### On the Fermi velocity and maximum atomic spin moment of crystals that contain cobalt

In this table you will find 6 crystals that contain cobalt. I computed their Fermi velocity and maximum atomic spin moment with r2SCAN, running VASP 6.6.1. The crystal structures had been relaxed beforehand with a different method, PBE. One column differs from the others: the mean atomic mass is given by the formula, not by the calculations.

```
crystal  structure  mean atomic mass (u)  mean Fermi velocity (×10⁵ m/s)  max. spin moment of an atom (μB)
Co2IrRu       C2/m                102.79                            3.77                               2.0
Co2NiPt       Cmmm                 92.91                            4.04                               2.0
InCo2Sb      P-6m2                 88.61                            5.31                               1.3
AlCo2Ir     P4/mmm                 84.27                            4.20                               1.5
Co2SiGe     P4/mmm                 54.65                            4.74                               0.8
AlFeCo2    Heusler                 50.17                            6.20                               2.9
```

I can make out no clear relation between maximum atomic spin moment and Fermi velocity in this table. The maximum atomic spin moment ranges from 0.8 μB for Co2SiGe up to 2.9 μB for AlFeCo2.